Crystals that contain sodium and their calculated effective electron mass and minimum direct gap

Calculations with WC in FLEUR supply the effective electron mass and minimum direct gap of the 8 crystals that contain sodium shown below. These calculations start from structures that had been relaxed with PBE. It should be understood that the mean atomic mass follows from the formula and is not a calculated result.

| crystal | structure | mean atomic mass (u) | electron mass (mₑ) | minimum direct gap (eV) |
|---|---|---|---|---|
| NaLiIr2O4 | P2/m | 59.8 | 1.17 | 1.386 |
| Na2S | P6_3/mmc | 26.0 | 0.23 | 1.637 |
| Na2HgO2 | I4/mmm | 55.7 | 0.55 | 1.807 |
| Na2HCl | P4/mbm | 20.6 | 0.45 | 3.243 |
| K2NaCl3 | I4/mmm | 34.6 | 0.44 | 4.817 |
| Cs2NaBiF6 | Fm-3m | 61.2 | 2.88 | 5.101 |
| Na3Li2Cl5 | C2/m | 26.0 | 0.42 | 5.148 |
| Cs2NaYF6 | Fm-3m | 49.2 | 0.46 | 6.805 |

Crystals with a larger effective electron mass tend, on the whole, to have a higher mean atomic mass as well. The tendency does not hold for Na2HCl and Na2S. With an effective electron mass of 0.45 mₑ, Na2HCl lies above Na2S at 0.23 mₑ, yet the mean atomic mass of Na2HCl is lower, with 20.6 u against 26.0 u. Of the crystals in the table, Cs2NaBiF6 has the largest effective electron mass, at 2.88 mₑ, and Na2S the smallest, at 0.23 mₑ.